Each of the 12 crystals that contain chlorine below is given with its minimum direct gap, electronic permittivity and formation energy. These were calculated with r2SCAN in the unnamed code.

| crystal | minimum direct gap (eV) | electronic relative permittivity | formation energy (eV/atom) |
|---|---|---|---|
| Cs2PtCl3F3 (Fmm2) | 2.358 | 2.64 | -1.93 |
| Mg4ClF7 (Pm) | 5.136 | 1.98 | -3.49 |
| KCl (rock salt) | 5.826 | 2.25 | -2.24 |
| SrCl2 (Pnnm) | 6.070 | 2.50 | -2.81 |
| KSn2Cl5 (I4/mcm) | 3.359 | 3.81 | -1.45 |
| K2Na3Cl5 (I4/mmm) | 5.639 | 2.33 | -2.12 |
| K2ICl (P4/mmm) | 4.902 | 2.47 | -1.98 |
| LiCl (rock salt) | 7.294 | 2.83 | -2.07 |
| K4BrCl3 (R-3m) | 5.231 | 2.30 | -2.20 |
| Cd3Br2Cl2F2 (Fmmm) | 2.950 | 2.86 | -1.52 |
| SrCl2 (fluorite) | 5.994 | 2.77 | -2.86 |
| Tl2ICl (P4/mmm) | 2.106 | 4.72 | -0.97 |

The formation energy ranges from -3.49 eV/atom for Mg4ClF7 to -0.97 eV/atom for Tl2ICl. A higher formation energy goes with a higher electronic permittivity in most cases here. Not every pair fits. For K2Na3Cl5 the formation energy is -2.12 eV/atom, for SrCl2 (fluorite) it is -2.86 eV/atom, so K2Na3Cl5 has the higher formation energy. Its electronic permittivity, 2.33, is still lower than that of SrCl2 (fluorite), 2.77.